For 6 crystals of space group P-3m1, the table gives the densities of states near the Fermi level as calculated with AM05 in Elk 10.4.9. The geometries used here were relaxed with r2SCAN beforehand. The mean atomic mass is not a calculated result but follows from the formula.

| crystal | DOS within 0.2 eV of the Fermi level (states/eV per atom) | mean atomic mass (u) |
|---|---|---|
| AuPdSn2 | 0.36 | 135 |
| AuRhSn2 | 0.45 | 134 |
| CoAuSn2 | 0.58 | 123 |
| NiAuSn2 | 0.45 | 123 |
| TaCrAlC | 0.47 | 68 |
| AlNi2 | 0.57 | 48 |

Of all entries, CoAuSn2 has the highest density of states near the Fermi level (0.58 states/eV per atom) and AuPdSn2 the lowest density of states near the Fermi level (0.36 states/eV per atom). Where the mean atomic mass is higher, the density of states near the Fermi level is usually lower. CoAuSn2 goes against this: its mean atomic mass is higher than that of TaCrAlC (123 u against 68 u), yet its density of states near the Fermi level is higher (0.58 states/eV per atom against 0.47 states/eV per atom). AuPdSn2 and AuRhSn2 have nearly the same mean atomic mass (135 u and 134 u) but clearly different density of states near the Fermi level: 0.36 states/eV per atom against 0.45 states/eV per atom.